### Ionisation energy, electron affinity and surface energy of films that contain tantalum from calculation

We calculated the ionisation energy, electron affinity and surface energy of 9 films that contain tantalum with HSE06 as implemented in VASP 6.6.1, and the table that follows reports the values obtained.

```
crystal,crystal structure,film,ionisation energy (eV),electron affinity (eV),surface energy (J/m²)
YTaO4(110),C2/c,14.2 Å,6.3,1.1,1.110
SrTa2O6(10-11),P-31m,10.4 Å,8.2,2.2,0.711
ScTaO4(110),P2/c,11.0 Å,7.5,2.6,1.541
TaZn2N3(100),Cmc2_1,14.6 Å,6.2,2.8,1.004
TaNO(110),P2_1/c,10.5 Å,6.0,3.1,1.802
TaGaO4(001),P2/c,12.4 Å,8.0,3.4,1.472
ScHfTaO6(100),P4_2nm,9.6 Å,8.9,3.6,1.234
Ta2ZnO6(001),P4_2/mnm,18.3 Å,8.2,4.1,1.941
Ta2O5(001),C2/c,8.0 Å,9.5,5.0,1.578
```

The electron affinity of Ta2O5(001), 5.0 eV, is the largest in the set, whereas that of YTaO4(110), 1.1 eV, is the smallest. The electron affinity and the surface energy broadly rise together: crystals whose electron affinity is larger usually also have a higher surface energy. Not all crystals follow the trend, as ScHfTaO6(100) and ScTaO4(110) show. The electron affinity is larger for ScHfTaO6(100) (3.6 eV versus 2.6 eV), but the surface energy of ScHfTaO6(100), 1.234 J/m², is lower than that of ScTaO4(110), 1.541 J/m².